Table of electron affinity and minimum direct gap for films with (0001) faces that contain oxygen

This page collects electron affinity and minimum direct gap for 7 films with (0001) faces that contain oxygen. All values come from PBEsol calculations in SIESTA.

\begin{tabular}{lrrrr}
\hline
crystal & crystal structure & film & electron affinity (eV) & minimum direct gap (eV) \\
\hline
GeO2(0001) & P3\_121 & 5.7 Å & 6.2 & 1.88 \\
La2O3(0001) & P-3m1 & 12.1 Å & 1.5 & 4.06 \\
In2O3(0001) & R-3c & 9.8 Å & 5.6 & 1.46 \\
GaInO3(0001) & R-3 & 9.4 Å & 4.5 & 1.95 \\
SiO2(0001) & P3\_221 & 5.4 Å & 4.8 & 3.67 \\
Ga2O3(0001) & R-3c & 13.5 Å & 4.2 & 2.82 \\
Lu2O3(0001) & P-3m1 & 16.9 Å & 2.8 & 3.68 \\
\hline
\end{tabular}

As a rule, where the electron affinity is larger, the minimum direct gap is smaller. One departure is seen for GeO2(0001), whose electron affinity of 6.2 eV is larger than the 5.6 eV of In2O3(0001), while its minimum direct gap of 1.88 eV is larger than the 1.46 eV of In2O3(0001). Of all crystals in the table, GeO2(0001) has the largest electron affinity (6.2 eV) and La2O3(0001) the smallest (1.5 eV).